We begin with a table of 11 crystals of space group C222_1 and their minimum direct gap, volume per atom and effective electron mass. The values come from calculations with r2SCAN, carried out in VASP. The column with the mean atomic mass is not calculated. Its values follow from the formula of each crystal.

```
crystal,minimum direct gap (eV),volume per atom (Å³),mean atomic mass (u),electron mass (mₑ)
Na2CdSiO4,3.1,14.1,31.31,0.4
SiGeO4,5.1,14.3,27.45,0.5
K4ZnSb2,1.4,39.2,66.47,0.2
Na2MgSiO4,4.5,12.7,20.30,0.5
Zn2CdTe3,1.5,30.6,104.33,0.1
Na2ZnSiO4,4.0,12.6,25.43,0.4
SnSiO4,3.7,16.1,35.13,0.5
K4ZnP2,1.6,31.4,40.53,0.3
Na2HgSiO4,2.1,14.4,42.33,0.5
SiO2,6.3,14.9,20.03,0.6
GeO2,4.2,16.3,34.88,0.5
```

The volume per atom ranges from 12.6 Å³ for Na2ZnSiO4 to 39.2 Å³ for K4ZnSb2. Crystals with a higher mean atomic mass tend to have a larger volume per atom as well. An exception is Na2CdSiO4. Its mean atomic mass (31.31 u) is higher than that of SiO2 (20.03 u), while its volume per atom (14.1 Å³) is smaller than that of SiO2 (14.9 Å³). The series Na2ZnSiO4 12.6 Å³, Na2CdSiO4 14.1 Å³, Na2HgSiO4 14.4 Å³ differs in a single element, taken further down the same group each time. Along it the volume per atom grows at every step. Among the crystals, 8 contain oxygen. Their mean volume per atom is 14.4 Å³, against 33.7 Å³ for the other crystals. Not every crystal in this list has necessarily been made, and calculations like these cannot show whether it can be. Some exist only on paper.